Calculated with SevenNet-l3i5 in SevenNet, the substitution energy, change in volume per atom and distance to the site's neighbours of 11 arsenic-doped crystals that contain sulfur are set out below.

| crystal | crystal structure | defect | substitution energy (eV) | change in volume (%) | mean distance to neighbours (Å) |
|---|---|---|---|---|---|
| NaAlTeS | Pmm2 | As-doped, cell of 32 atoms | 0.4 | -2.5 | 2.480 |
| Zn3CdTeS3 | P3m1 | As-doped, cell of 32 atoms | 0.7 | -1.9 | 2.413 |
| PtS | P4_2/mmc | As-doped, −1% biaxial strain in the (001) plane, cell of 32 atoms | 0.7 | 0.8 | 2.386 |
| Cu2PS4 | I-42m | As-doped, cell of 56 atoms | 1.0 | 0.5 | 2.214 |
| SnS | Pnma | As-doped, cell of 32 atoms | 1.0 | 0.0 | 2.341 |
| Pb2SeS | R-3m | As-doped, cell of 28 atoms | 1.0 | -0.7 | 3.027 |
| Pb4Se3S | P4/mmm | As-doped, cell of 32 atoms | 1.1 | -0.6 | 3.047 |
| Ga2Ag2TeS3 | C2 | As-doped, cell of 32 atoms | 1.1 | 0.7 | 2.470 |
| Mg3Pb4Se4S3 | R3m | As-doped, cell of 42 atoms | 1.3 | 0.1 | 2.887 |
| Cd2SeS | Cm | As-doped, cell of 24 atoms | 1.6 | 1.5 | 2.615 |
| ZnS | wurtzite | As-doped, cell of 36 atoms | 1.9 | 0.9 | 2.378 |

There is a general tendency for a higher substitution energy to be accompanied by a larger change in volume per atom. Compare As-doped Pb4Se3S with As-doped PtS: the substitution energy is 1.1 eV for As-doped Pb4Se3S and 0.7 eV for As-doped PtS, so higher for As-doped Pb4Se3S, whereas the change in volume per atom of As-doped Pb4Se3S, -0.6 %, is smaller than that of As-doped PtS, 0.8 %. For the 3 crystals that contain tellurium, the change in volume per atom averages -1.2 %. The remaining entries average 0.3 %. The largest change in volume per atom in the table belongs to As-doped Cd2SeS, at 1.5 %, and the smallest to As-doped NaAlTeS, at -2.5 %. Each defect is neutral. Its energy is given for exchange of atoms with the pure elements.